The effective electron mass and band gap shown here for 9 crystals of space group C2/m are calculated values. SIESTA was used, with AM05 as the method.

| crystal | electron mass (mₑ) | band gap (eV) |
|---|---|---|
| Li3Hg2SbO6 | 0.28 | 0.7 |
| Ba8Bi4NF | 0.11 | 0.8 |
| AgSbO2 | 0.61 | 1.5 |
| LaNbSn2O6 | 0.39 | 1.6 |
| LaNbPb2O6 | 0.35 | 1.9 |
| SrTl2PbI6 | 0.35 | 2.3 |
| YTaO4 | 1.05 | 3.7 |
| ScAlO3 | 1.32 | 4.2 |
| Na3Li2Cl5 | 0.41 | 5.4 |

For ScAlO3, an effective electron mass of 1.32 mₑ is calculated, which is the largest in the table. The smallest effective electron mass is that of Ba8Bi4NF, 0.11 mₑ. Crystals with a larger effective electron mass tend to have a larger band gap as well.

This does not hold for every pair. AgSbO2 has a larger effective electron mass than SrTl2PbI6 (0.61 mₑ against 0.35 mₑ), but a smaller band gap (1.5 eV against 2.3 eV). Among the listed crystals, 6 contain oxygen. Their mean effective electron mass is 0.67 mₑ, against 0.29 mₑ for the others.